Results for crystals of space group P4_2/mnm: volume per atom and band gap

Scope: 10 crystals of space group P4_2/mnm. Quantities: volume per atom and band gap. Method: r2SCAN+D3(BJ), run in the unnamed code. Mean atomic mass is derived from the formula, not from the calculations.

```
crystal  volume per atom (Å³)  band gap (eV)  mean atomic mass (u)
BeO                       7.0            8.2                  12.5
TiO2                     10.3            2.2                  26.6
VO2                       9.6            0.0                  27.6
MgSb2O6                  11.1            2.2                  40.4
ZnO                      12.2            1.2                  40.7
ZrO2                     12.8            4.1                  41.1
SnO2                     12.0            1.8                  50.2
MgBi2O6                  12.6            0.2                  59.8
IrO2                     10.5            0.0                  74.7
Se                       27.6            0.0                  79.0
```

The volume per atom is largest for Se, at 27.6 Å³, and smallest for BeO, at 7.0 Å³. Sorting by mean atomic mass shows a tendency: a higher mean atomic mass is usually paired with a larger volume per atom. IrO2 departs from the tendency relative to ZnO: a higher mean atomic mass (74.7 u against 40.7 u) with a smaller volume per atom (10.5 Å³ against 12.2 Å³).